The following table gives 8 crystals that contain lanthanum together with their maximum atomic spin moments, as obtained from r2SCAN calculations run in VASP. The structures themselves come from an earlier relaxation with PBE+U, not from the method used for the properties. The mean atomic mass in the table is not a calculated result. It follows directly from the chemical formula.

\begin{tabular}{lrrr}
\hline
crystal & structure & max. spin moment of an atom (μB) & mean atomic mass (u) \\
\hline
La4FeAgO8 & Cmmm & 4.0 & 60.5 \\
SrLa2NiO5 & I4/mcm & 1.5 & 56.0 \\
La2MnSbO7 & Imma & 3.8 & 51.5 \\
Ba2LaMn4O8 & Cmmm & 4.3 & 50.8 \\
La2MnNiO6 & P2\_1/c & 3.0 & 48.7 \\
La3HfMn5O14 & P321 & 4.1 & 47.6 \\
LaMnGe2O7 & Cmme & 3.7 & 41.0 \\
LaMnF7 & P2\_1 & 2.8 & 36.3 \\
\hline
\end{tabular}

The maximum atomic spin moment ranges from 1.5 μB for SrLa2NiO5 up to 4.3 μB for Ba2LaMn4O8. There is no obvious tendency connecting mean atomic mass and maximum atomic spin moment in this table, so one cannot be used to guess the other.